**Layer spacing and mean nearest-neighbour distance for sheets that contain tellurium**

This table holds calculated layer spacing and mean nearest-neighbour distance for 17 sheets that contain tellurium. The method is vdW-DF-C09, and the program is SIESTA 5.4.2.

```
crystal,form,layer spacing (Å),mean nearest-neighbour distance (Å)
CoTe2,2 layers,5.590,2.5451
HfTeS,2 layers,6.258,2.6507
NbTeS,2 layers,6.369,2.5857
ZrTeSe,2 layers,6.402,2.7550
WMoTe2S2,2 layers,6.536,2.5276
Mo2Te3Se,2 layers,6.896,2.6476
MoTe2,2 layers,6.980,2.7405
InSbTe2Se,2 layers,9.754,2.9449
Sb2Te2Se,2 layers,9.903,2.9831
ScSbTe2Se,3 layers,9.960,2.8895
BiSbTe3,2 layers,10.184,3.0646
Bi2Te3,2 layers,10.245,3.1122
GaSbTeSe2,2 layers,10.568,2.6183
SrZrTe6,2 layers,12.630,3.0954
LaTe3,2 layers,12.941,3.1951
GeBi2Te3Se,2 layers,13.753,3.0030
GeBi2Te4,2 layers,13.776,3.0450
```

The mean nearest-neighbour distance is mostly larger where the layer spacing is larger. GaSbTeSe2 and InSbTe2Se break the pattern. The layer spacing of GaSbTeSe2 is larger (10.568 Å against 9.754 Å), but its mean nearest-neighbour distance is smaller (2.6183 Å against 2.9449 Å). The largest layer spacing belongs to GeBi2Te4 (13.776 Å), the smallest to CoTe2 (5.590 Å). The 3 crystals that contain sulfur have a mean layer spacing of 6.388 Å. The others average 9.970 Å.